For 10 crystals that contain indium we calculated the minimum direct gaps with PBEsol in SIESTA, and the results are in the table below. These calculations start from structures that had already been relaxed with PBE. The mean atomic mass column is taken from the formula rather than from the calculations.

```
crystal      structure  mean atomic mass (u)  minimum direct gap (eV)
Zn4GaInO7     P6_3/mmc                  42.9                      1.0
YSc2InN4           R3m                  43.7                      1.5
In2Ge2O7          C2/m                  44.3                      1.6
GaInO3             R-3                  46.5                      1.5
In2MoO6       P4_2/mnm                  46.8                      0.6
Ga3In4BN8           Pm                  49.5                      0.4
Ga3InP4          P-43m                  56.0                      1.1
GaInP2             R3m                  61.6                      0.6
GaInAsP            R3m                  72.6                      0.2
Cs4NbInBr12       R-3m                  94.3                      0.5
```

- In2Ge2O7 comes out with the largest minimum direct gap, at 1.6 eV, while GaInAsP has the smallest minimum direct gap, at 0.2 eV.
- On the whole, the minimum direct gap and the mean atomic mass move in opposite directions: a larger minimum direct gap tends to come with a lower mean atomic mass.
- GaInO3 and Zn4GaInO7 go the other way. Although the minimum direct gap of GaInO3 (1.5 eV) is larger than that of Zn4GaInO7 (1.0 eV), the mean atomic mass of GaInO3 (46.5 u) is higher than that of Zn4GaInO7 (42.9 u).
- We see this again for Ga3InP4 compared with In2MoO6: the minimum direct gap is 1.1 eV for Ga3InP4 and 0.6 eV for In2MoO6, so Ga3InP4 has the larger minimum direct gap, but the mean atomic mass of Ga3InP4 is higher at 56.0 u versus 46.8 u.
- Crystals that contain oxygen (4 of them) have a mean minimum direct gap of 1.2 eV, compared with 0.7 eV for the others.